For each of 7 crystals of space group P4/mmm that contain oxygen, the file records the degree of spin polarisation near the Fermi level, net spin moment per atom and density of states near the Fermi level as calculated with r2SCAN using VASP 6.6.1. Before these calculations, all geometries had been optimised using LDA.

| crystal | degree of spin polarisation (%) | net moment per atom (μB) | DOS within 0.2 eV of the Fermi level (states/eV per atom) |
|---|---|---|---|
| TiMnPb2O6 | 71 | 0.304 | 0.091 |
| SrZrFe2O6 | 49 | 0.513 | 0.354 |
| SrFeSO2 | 10 | 0.754 | 0.236 |
| Ba2TaRuO6 | 77 | 0.110 | 0.185 |
| TiCrPb2O6 | 100 | 0.200 | 0.287 |
| SrFe2PbO6 | 9 | 0.741 | 0.177 |
| Ba2TaFeO6 | 58 | 0.465 | 0.140 |

The largest net spin moment per atom in the table belongs to SrFeSO2 (0.754 μB), and the smallest to Ba2TaRuO6 (0.110 μB). As a rule, though not without exception, a higher degree of spin polarisation near the Fermi level is accompanied by a smaller net spin moment per atom in this set. One counter-example is SrFeSO2, whose degree of spin polarisation near the Fermi level of 10 % is higher than the 9 % of SrFe2PbO6. Even so, its net spin moment per atom is larger, at 0.754 μB compared with 0.741 μB. Of the crystals in the table, 4 contain iron. Their mean net spin moment per atom is 0.618 μB, whereas the others average 0.205 μB.